For 6 single layers, the table gives the mean nearest-neighbour distance and density of states near the Fermi level. The calculations used MS2 as implemented in GPAW.

| crystal | mean nearest-neighbour distance (Å) | DOS within 0.2 eV of the Fermi level (states/eV per atom) |
|---|---|---|
| FeI2 | 2.81 | 0.92 |
| NbTe2 | 2.78 | 0.72 |
| Ga2Te2Se | 2.66 | 0.35 |
| Ta2SiTe2 | 2.63 | 0.27 |
| FeBr2 | 2.61 | 0.86 |
| FeCl2 | 2.46 | 0.76 |

The mean nearest-neighbour distance is largest for FeI2 and smallest for FeCl2. No clear relation between the mean nearest-neighbour distance and the density of states near the Fermi level is apparent in these data.